The table below lists the volume per atom and density of 9 crystals that contain oxygen, calculated with PET-OMat-S in UPET. Note the mean atomic mass column: it comes straight from the formula rather than from the calculations.

```
crystal             volume per atom (Å³)  density (g/cm³)  mean atomic mass (u)
Er2BiO2 (I4/mmm)                    20.0             9.57                   115
Nd2VZnO6 (P4/mmm)                   12.1             6.89                    50
Sr2FeOsO6 (I4/mmm)                  12.5             6.85                    52
La4NiO8 (Cmmm)                      14.0             6.79                    57
TiMn2BiO6 (R3)                      12.3             6.22                    46
Ta3SbO10 (P4mm)                     19.1             5.13                    59
Nb3O8 (Cmmm)                        12.7             4.82                    37
FePO4 (Cmcm)                        11.2             3.72                    25
MgTi2O5 (Cmcm)                      11.7             3.55                    25
```

There is a general tendency for the mean atomic mass to rise with the volume per atom: a larger volume per atom mostly goes with a higher mean atomic mass. Nb3O8 and Nd2VZnO6 go against this tendency. The volume per atom is larger for Nb3O8 (12.7 Å³) than for Nd2VZnO6 (12.1 Å³), whereas the mean atomic mass of Nb3O8, 37 u, is lower than that of Nd2VZnO6, 50 u. Er2BiO2 has the largest volume per atom in the table, at 20.0 Å³, whereas the smallest volume per atom belongs to FePO4, at 11.2 Å³.